Below are calculated values of the defect formation energy and maximum shift of a host atom for 11 point defects in crystals that contain cerium. The method is PBEsol, and the program is VASP.

| crystal | crystal structure | defect | defect formation energy (eV) | max. shift of a host atom (Å) |
|---|---|---|---|---|
| CeAl2 | cubic Laves | Al-on-Ce antisite, cell of 24 atoms | 0.04 | 0.11 |
| Ce | fcc | C interstitial, cell of 28 atoms | 0.43 | 0.07 |
| LaCeH4 | R-3m | Ce-on-La antisite, cell of 24 atoms | 0.50 | 0.06 |
| CeB6 | Pm-3m | Ce vacancy, cell of 27 atoms | 1.18 | 0.01 |
| LaCeO3 | P3m1 | La vacancy, cell of 29 atoms | 3.48 | 0.78 |
| BaNaCeAsO6 | F-43m | Ce-on-Ba antisite, cell of 40 atoms | -0.18 | 0.44 |
| LaCeSb2Te2 | P4mm | Te vacancy (next to 4 Ce and 1 La), cell of 23 atoms | 3.06 | 0.09 |
| Ce2O3 | P-3m1 | Cu interstitial, cell of 31 atoms | 3.66 | 0.10 |
| Li8CeO6 | R-3 | O vacancy, cell of 29 atoms | 6.20 | 0.35 |
| LaCeCl6 | P-6 | La interstitial, cell of 25 atoms | 0.36 | 0.39 |
| CeHfO4 | C2/c | Ce-on-Hf antisite, cell of 24 atoms | 0.64 | 0.26 |

For these crystals, the maximum shift of a host atom and the defect formation energy appear unrelated. The mean defect formation energy is 2.76 eV for the 5 crystals that contain oxygen. It is 0.93 eV for the remaining crystals. Only neutral defects are considered. Atoms removed or added are exchanged with the pure elements.